## Calculated transverse speed of sound, birefringence and volume per atom for crystals of space group R-3c

The table lists the transverse speed of sound, birefringence and volume per atom of 12 crystals of space group R-3c, all calculated with PBEsol in Quantum ESPRESSO 7.5.

```
crystal  transverse speed of sound (km/s)  birefringence, extraordinary less ordinary index  volume per atom (Å³)
AlH3                                5.518                                              0.04                 8.016
Al2O3                               6.221                                             -0.01                 8.593
ZnCO3                               3.502                                             -0.25                 9.332
LiNO3                               3.425                                             -0.28                 9.442
Ga2O3                               3.868                                             -0.03                 9.689
LaAlO3                              2.716                                             -0.02                10.829
AlF3                                4.383                                              0.00                11.189
CdCO3                               2.620                                             -0.25                11.479
GaF3                                3.182                                              0.01                11.765
CaCO3                               3.440                                             -0.19                12.155
NaNO3                               2.457                                             -0.23                12.462
InF3                                2.089                                              0.01                15.226
```

The transverse speed of sound is highest for Al2O3 and lowest for InF3: 6.221 km/s against 2.089 km/s. Crystals with a larger volume per atom mostly have a lower transverse speed of sound. Compare AlF3 and LiNO3. The volume per atom of AlF3 is larger, 11.189 Å³ against 9.442 Å³, but its transverse speed of sound is higher: 4.383 km/s against 3.425 km/s.